Crystals that contain magnesium and their band gap and mean nearest-neighbour distance

For 12 crystals that contain magnesium, we calculated the band gap and mean nearest-neighbour distance with PBEsol, running VASP. Here is what came out.

```
crystal             band gap (eV)  mean nearest-neighbour distance (Å)
Mg4HfTiO8 (P222_1)          3.598                                1.975
CaMgPt6O8 (Pm-3)            0.000                                2.091
Mg2CdO3 (C2/m)              1.926                                2.128
MgCdPb2O4 (P4mm)            1.106                                2.178
Mg2CdS3 (Cmc2_1)            2.551                                2.456
MgGeSbAs (P1)               0.000                                2.534
MgCu (P4mm)                 0.000                                2.622
Mg4AgAs3 (P-6m2)            0.000                                2.709
Mg5AgAu6 (P3m1)             0.000                                2.782
Mg5Al (P2/m)                0.000                                3.019
Mg3Ga (I4/mmm)              0.000                                3.050
Mg5In (R32)                 0.000                                3.149
```

At the top end of the mean nearest-neighbour distance column is Mg5In (3.149 Å), and at the bottom end is Mg4HfTiO8 (1.975 Å). Where the band gap is larger, the mean nearest-neighbour distance is usually smaller. Mg2CdS3 and CaMgPt6O8 go against this. The band gap of Mg2CdS3 is larger (2.551 eV versus 0.000 eV), but its mean nearest-neighbour distance, 2.456 Å, is larger than the 2.091 Å of CaMgPt6O8.